### Phonon-limited resistivity at 300 K and transverse speed of sound of crystals that contain tantalum

The table covers 17 crystals that contain tantalum. Each row gives phonon-limited resistivity at 300 K and transverse speed of sound as calculated with PBEsol, using the unnamed plane-wave code.

```
crystal    structure  resistivity from phonons at 300 K (μΩ cm)  transverse speed of sound (km/s)
TiTaSi3Ge         C2                                         13                              4.12
Zr2TaNbN4      P-6m2                                         25                              4.24
TaAs2         I4/mmm                                         13                              2.86
TaRuWC         P-6m2                                         35                              2.99
ZrTaVN3          P-6                                         44                              4.06
Ta2Ni         I4/mcm                                         46                              2.43
Ta3W2N5        P-6m2                                         92                              3.57
Ba2ZrTaO6      Fm-3m                                         15                              3.50
TaNbSi2C4       P3m1                                        108                              3.55
TiTa2NbN4       Pmm2                                         25                              4.42
Zr3TaC4        Pm-3m                                         18                              4.73
TaWMo2         F-43m                                          5                              2.88
TaWMoP3           R3                                         15                              3.65
Ta3Mo5         Im-3m                                          4                              2.76
Ti2TaNbC4     P4/mmm                                         17                              5.18
Ta3NbSi2        Fmm2                                         39                              3.08
TaW2MoC4        Pmm2                                         19                              4.17
```

The transverse speed of sound ranges from 2.43 km/s for Ta2Ni up to 5.18 km/s for Ti2TaNbC4. I see no clear relation between the phonon-limited resistivity at 300 K and the transverse speed of sound in this table.